### Calculated minimum direct gap and mean nearest-neighbour distance of single layers

For 8 single layers I calculated the minimum direct gap and mean nearest-neighbour distance with rev-vdW-DF2, running the calculations in VASP 6.6.1. The table lists the results.

```
crystal     minimum direct gap (eV)  mean nearest-neighbour distance (Å)
PtAsF                          2.07                               2.3538
GeSnTe2                        0.76                               2.8313
Sc2BiSbTe6                     1.18                               2.9420
InSnBiTe4                      0.66                               3.0563
PtTeSe                         1.24                               2.6036
InGeSbSe4                      0.55                               2.7390
PtS2                           1.89                               2.3966
GaInTeSe                       1.38                               2.6054
```

I find the largest minimum direct gap for PtAsF (2.07 eV) and the smallest minimum direct gap for InGeSbSe4 (0.55 eV). On the whole, a larger minimum direct gap goes with a smaller mean nearest-neighbour distance in this table. This does not hold for Sc2BiSbTe6 and InGeSbSe4: Sc2BiSbTe6 has the larger minimum direct gap of the two, 1.18 eV against 0.55 eV, and still the larger mean nearest-neighbour distance, 2.9420 Å against 2.7390 Å.